**Mean nearest-neighbour distance and surface energy for a set of films with (110) faces that contain iron**

The table below lists mean nearest-neighbour distance and surface energy for 8 films with (110) faces that contain iron. All values were calculated at the PBE level with VASP.

\begin{tabular}{lrrrr}
\hline
crystal & crystal structure & film & mean nearest-neighbour distance (Å) & surface energy (J/m²) \\
\hline
ZnFeNiSn(110) & P4mm & 6.4 Å & 2.5444 & 0.7 \\
Fe2NiNO(110) & I4mm & 7.9 Å & 1.9400 & 0.8 \\
MnFeCoPt(110) & P4mm & 4.1 Å & 2.4409 & 1.8 \\
MnFeNi2(110) & Pmmm & 6.3 Å & 2.4527 & 1.9 \\
FeRh(110) & CsCl type & 8.5 Å & 2.5607 & 1.9 \\
AlFe(110) & CsCl type & 10.2 Å & 2.4732 & 1.9 \\
BeFeNi2(110) & P4/mmm & 3.6 Å & 2.2489 & 2.3 \\
VFe(110) & CsCl type & 6.1 Å & 2.4203 & 2.5 \\
\hline
\end{tabular}

No clear relation between the surface energy and the mean nearest-neighbour distance is apparent in this table. FeRh(110) has the largest mean nearest-neighbour distance in this set (2.5607 Å). The smallest value is that of Fe2NiNO(110) (1.9400 Å).